The gap between filled and empty levels and outward shift of the neighbours shown here for 10 sulfur vacancies were obtained by calculation, with PBE+D3(BJ) as the method and VASP as the program.

| crystal | crystal structure | defect | gap between filled and empty levels (eV) | mean outward shift of neighbours (Å) |
|---|---|---|---|---|
| WMoTeS3 | P3m1 | S vacancy (site 1 of 3), cell of 23 atoms | 0.0 | -0.01 |
| HfSn3SeS7 | P3m1 | S vacancy (site 1 of 7), cell of 35 atoms | 0.0 | 0.34 |
| Mo2Se3S | P3m1 | S vacancy, cell of 23 atoms | 0.1 | -0.02 |
| W2SeS3 | Pmn2_1 | S vacancy (site 2 of 3), cell of 23 atoms | 0.3 | -0.04 |
| Mo2SeS3 | Pmm2 | S vacancy (site 2 of 3), cell of 23 atoms | 0.3 | -0.03 |
| W4SeS7 | Pm | S vacancy (site 1 of 7), cell of 23 atoms | 0.4 | -0.04 |
| Sn4Se3S5 | P3m1 | S vacancy (site 1 of 5), cell of 35 atoms | 0.6 | 0.08 |
| Al2SeS | P-6m2 | S vacancy, cell of 31 atoms | 0.7 | -0.17 |
| ZnIn2S4 | R3m | S vacancy (next to 4 In), cell of 27 atoms | 0.8 | -0.26 |
| Sb4S4I3Br | Pm | S vacancy (site 1 of 4), cell of 23 atoms | 1.5 | -0.16 |

If we compare the outward shift of the neighbours with the gap between filled and empty levels, the one generally rises as the other falls, though not in every case. One exception is the S vacancy in Sn4Se3S5 compared with the S vacancy in W2SeS3. Although the outward shift of the neighbours of the S vacancy in Sn4Se3S5 is larger, at 0.08 Å against -0.04 Å, its gap between filled and empty levels of 0.6 eV is larger than the 0.3 eV of the S vacancy in W2SeS3. Averaged over the 7 crystals that contain selenium, the outward shift of the neighbours comes to 0.02 Å. For the remaining crystals the mean is -0.14 Å.